# Computed values for crystals of space group P-4m2: band gaps

The table lists the band gaps of 9 crystals of space group P-4m2, calculated with TASK in VASP 6.6.1. Before these calculations, the structures had been relaxed with r2SCAN. Note on the mass column: these values follow from the formulas and are not calculated results.

```
crystal  mean atomic mass (u)  band gap (eV)
Ga2BiAs                 105.8           0.00
In2BiSb                 140.1           0.00
CdGeP2                   61.7           0.48
ScIn5N6                  58.6           0.87
ZnGeP2                   50.0           0.87
GaInP2                   61.6           2.06
ScGa5N6                  39.8           2.81
ScAl5N6                  22.0           3.77
GaAlN2                   31.2           4.12
```

Going down the group in the series ScAl5N6 3.77 eV, ScGa5N6 2.81 eV, ScIn5N6 0.87 eV, the band gap falls without interruption. As a tendency, a higher mean atomic mass goes with a smaller band gap. A few crystals may depart from it. An exception can be seen in GaInP2 and ZnGeP2. With a mean atomic mass of 61.6 u against 50.0 u, GaInP2 has the higher mean atomic mass, and still its band gap is larger: 2.06 eV against 0.87 eV for ZnGeP2. Averaged over the 4 crystals that contain nitrogen, the band gap comes to 2.89 eV, compared with 0.68 eV for the rest.